Density, elastic constant C11, density of states near the Fermi level and elastic constant C44 of crystals of space group Pm-3m

The table lists the density, elastic constant C11, density of states near the Fermi level and elastic constant C44 of 10 crystals of space group Pm-3m. The values were calculated with PBE in Quantum ESPRESSO 7.5. PBE usually gives volumes slightly larger than measured ones. Its densities are therefore slightly too low.

```
crystal  density (g/cm³)  C11 (GPa)  DOS within 0.2 eV of the Fermi level (states/eV per atom)  C44 (GPa)
Ti4CN3               5.3      595.6                                                       0.37     184.16
Zr3NbN4              7.4      578.5                                                       0.42     106.94
Hf3TiN4             11.8      574.1                                                       0.38     131.67
Hf4CN3              13.4      565.2                                                       0.26     144.38
Zr4CN3               7.0      518.1                                                       0.30     134.49
Sc3TiN4              4.5      438.9                                                       0.17     175.14
TiGa3N4              6.5      312.0                                                       0.28     125.01
Y4PSe3               5.5      198.1                                                       0.40      27.23
Si                   2.9      193.6                                                       0.43      12.86
Sb                   6.7      140.1                                                       0.50       9.67
```

Crystals with a higher density of states near the Fermi level mostly have a lower elastic constant C44. Ti4CN3 and Hf4CN3 are an exception. Ti4CN3 has the higher density of states near the Fermi level (0.37 states/eV per atom against 0.26 states/eV per atom). Yet its elastic constant C44 is higher, at 184.16 GPa against 144.38 GPa.